For 14 crystals of three elements, the net spin moment per atom and formation energy come from calculations with PBE in VASP 6.6.1. The table collects them.

| crystal | net moment per atom (μB) | formation energy (eV/atom) |
|---|---|---|
| HfMnSi (Pnma) | 0.495 | -0.680 |
| MnCr2P3 (Pm) | 0.514 | -0.565 |
| Hf3V2Ga3 (P6_3/mcm) | 0.007 | -0.399 |
| MgVAs2 (P6_3/mmc) | 0.204 | -0.353 |
| V6Fe16Si7 (Fm-3m) | 0.479 | -0.306 |
| LuAl2Fe3 (P-62m) | 0.777 | -0.285 |
| K3NiSn4 (Pmmn) | 0.000 | -0.194 |
| CaNi4C (P6/mmm) | 0.000 | -0.128 |
| Cr5Ga2B3 (R-3m) | 0.071 | -0.099 |
| AlIn2Co2 (Cmce) | 0.263 | -0.062 |
| YIn2Co9 (P4/mbm) | 0.983 | -0.057 |
| Fe2SiB2 (Cmcm) | 0.487 | -0.049 |
| Co3Ni2W2 (I4mm) | 0.720 | 0.087 |
| InCo2Sb (P2_1) | 0.364 | 0.220 |

InCo2Sb has the highest formation energy in the table, 0.220 eV/atom. HfMnSi has the lowest, -0.680 eV/atom. The net spin moment per atom does not follow the formation energy in any clear way here. The mean formation energy is 0.047 eV/atom for the 4 crystals that contain cobalt, and -0.306 eV/atom for the others.